Calculations with PET-OMat-S in UPET gave the elastic constant C33 and Poisson's ratio of 8 crystals of space group P3m1 that contain arsenic. The table shows the results.

```
crystal      C33 (GPa)  Poisson's ratio
AlIn2AsP2       121.08           0.2756
Al6As5P         140.65           0.2543
AlIn5As3P3      109.15           0.2724
Al3Ga3SbAs5     124.90           0.2414
GaIn2As3        101.47           0.2750
Al5GaSb3As3     113.07           0.2561
AlGa2AsP2       149.89           0.2399
AlInAs2         114.60           0.2661
```

The lowest Poisson's ratio belongs to AlGa2AsP2 (0.2399). The highest belongs to AlIn2AsP2 (0.2756). There is an inverse trend between the elastic constant C33 and the Poisson's ratio. Crystals with a higher elastic constant C33 mostly show a lower Poisson's ratio. An exception is AlIn2AsP2. Its elastic constant C33 of 121.08 GPa is higher than the 109.15 GPa of AlIn5As3P3. Its Poisson's ratio of 0.2756 is higher than the 0.2724 of AlIn5As3P3. The 4 crystals that contain indium have a mean Poisson's ratio of 0.2723. The others have a mean of 0.2479.